## Table of volume per atom and density for crystals of space group I4/mmm

The table lists volume per atom and density for 10 crystals of space group I4/mmm, calculated with r2SCAN+rVV10 in the unnamed plane-wave code. Mean atomic masses follow from the formulas, not from the calculations. Some of these crystals exist only on paper, and calculations of this kind do not show which can be made.

| crystal | mean atomic mass (u) | volume per atom (Å³) | density (g/cm³) |
|---|---|---|---|
| PbSe | 143.09 | 29.0 | 8.20 |
| Hg3TeS2 | 132.25 | 23.3 | 9.44 |
| InTe | 121.21 | 29.5 | 6.81 |
| YPd2Si2 | 71.58 | 16.8 | 7.07 |
| Ba4TaNbAl2O12 | 53.46 | 12.8 | 6.96 |
| Sr4TaNbAl2O12 | 43.51 | 11.9 | 6.05 |
| Ca4TaNbAl2O12 | 34.01 | 11.5 | 4.93 |
| Sc2PC2 | 28.98 | 12.6 | 3.81 |
| Sc2AlC2 | 28.18 | 13.7 | 3.42 |
| Sc2BC2 | 24.95 | 11.8 | 3.52 |

At 29.5 Å³, the volume per atom of InTe is the largest volume per atom in the table. At 11.5 Å³, that of Ca4TaNbAl2O12 is the smallest volume per atom. On the whole, the volume per atom is larger where the mean atomic mass is higher. Compared with Sc2AlC2, Sr4TaNbAl2O12 has the higher mean atomic mass (43.51 u against 28.18 u), yet its volume per atom of 11.9 Å³ is smaller than the 13.7 Å³ of Sc2AlC2. For the 4 crystals that contain aluminium, the volume per atom averages 12.5 Å³. The remaining crystals average 20.5 Å³. In the series Ca4TaNbAl2O12 11.5 Å³, Sr4TaNbAl2O12 11.9 Å³, Ba4TaNbAl2O12 12.8 Å³, one element moves down its group and the volume per atom rises at each step.